# Results for films that contain zinc, surface energy and electron affinity

The table below lists the surface energy and electron affinity of 10 films that contain zinc, all calculated with PBEsol in GPAW 26.7.0.

| crystal | crystal structure | film | surface energy (J/m²) | electron affinity (eV) |
|---|---|---|---|---|
| Zn2SO(010) | Cm | 15.6 Å | 0.528 | 4.394 |
| ZnSe2(110) | Pa-3 | 6.6 Å | 0.496 | 4.306 |
| Mg4ZnO5(100) | C2/m | 12.9 Å | 3.119 | 4.076 |
| ZnCdSe2(010) | Cm | 8.3 Å | 0.311 | 4.070 |
| BaZn2P2(101) | I4/mmm | 7.6 Å | 0.728 | 3.948 |
| ZnHgS2(11-20) | P3m1 | 3.9 Å | 0.241 | 3.865 |
| MgZnTe2(11-20) | R3m | 11.0 Å | 0.331 | 3.555 |
| MgZnO2(11-20) | P3m1 | 4.9 Å | 1.271 | 3.480 |
| SrZnAsF(100) | P4/nmm | 8.1 Å | 0.726 | 2.589 |
| Mg3ZnO4(110) | P4/mmm | 10.6 Å | 0.937 | 2.372 |

In this table the electron affinity and the surface energy show no clear relation to each other. The 4 crystals that contain oxygen have a mean surface energy of 1.464 J/m², against 0.472 J/m² for the rest.